This table lists the density of states near the Fermi level and net spin moment per atom of 6 films with (100) faces, as calculated with r2SCAN in VASP. Structures used here come from an earlier relaxation with LDA.

```
crystal,crystal structure,film,DOS within 0.2 eV of the Fermi level (states/eV per atom),net moment per atom (μB)
Mn3AsP2(100),–,"8 Å, As at the surface",0.44,1.202
Mn3P2Te(100),–,"8 Å, Te at the surface",0.46,1.244
Fe2CoNi2Pt(100),–,"12 Å, Pt at the surface",0.67,1.494
CoRh(100),Pmmn,7.8 Å,0.86,1.527
Fe2Ni3(100),C2/m,7.1 Å,0.90,1.582
FeCoNi(100),C2/m,17.8 Å,0.80,1.689
```

With 0.90 states/eV per atom, Fe2Ni3(100) has the highest density of states near the Fermi level listed, while Mn3AsP2(100) has the lowest at 0.44 states/eV per atom. Where the density of states near the Fermi level is higher, the net spin moment per atom tends to be larger too. Compared with FeCoNi(100), CoRh(100) has the higher density of states near the Fermi level (0.86 states/eV per atom against 0.80 states/eV per atom), yet its net spin moment per atom, at 1.527 μB against 1.689 μB, is smaller. Averaged over the 3 crystals that contain nickel, the density of states near the Fermi level is 0.79 states/eV per atom. For the rest it is 0.59 states/eV per atom.